Computed values of minimum direct gaps for crystals of space group Amm2

Calculations with r2SCAN in VASP yield the minimum direct gaps of 9 crystals of space group Amm2, which the table collects. The crystal structures had been relaxed beforehand with r2SCAN+rVV10. Mean atomic masses are given by the formula of each crystal and are not calculated results.

<table>
<tr><th>crystal</th><th>mean atomic mass (u)</th><th>minimum direct gap (eV)</th></tr>
<tr><td>Pb2SeS</td><td>131</td><td>1.297</td></tr>
<tr><td>B4PN3</td><td>15</td><td>1.241</td></tr>
<tr><td>B2PN</td><td>17</td><td>1.196</td></tr>
<tr><td>Cd2SeS</td><td>84</td><td>1.192</td></tr>
<tr><td>Ge2SeS</td><td>64</td><td>0.992</td></tr>
<tr><td>SnPbSe2</td><td>121</td><td>0.833</td></tr>
<tr><td>Al2PN</td><td>25</td><td>0.671</td></tr>
<tr><td>B4AsN3</td><td>20</td><td>0.434</td></tr>
<tr><td>Ga2PN</td><td>46</td><td>0.189</td></tr>
</table>

Between mean atomic mass and minimum direct gap, the values in the table reveal no clear connection. Of the crystals in the table, Pb2SeS has the largest minimum direct gap, 1.297 eV, and Ga2PN the smallest minimum direct gap, 0.189 eV. The mean minimum direct gap is 1.160 eV for the 3 crystals that contain sulfur and 0.761 eV for the others.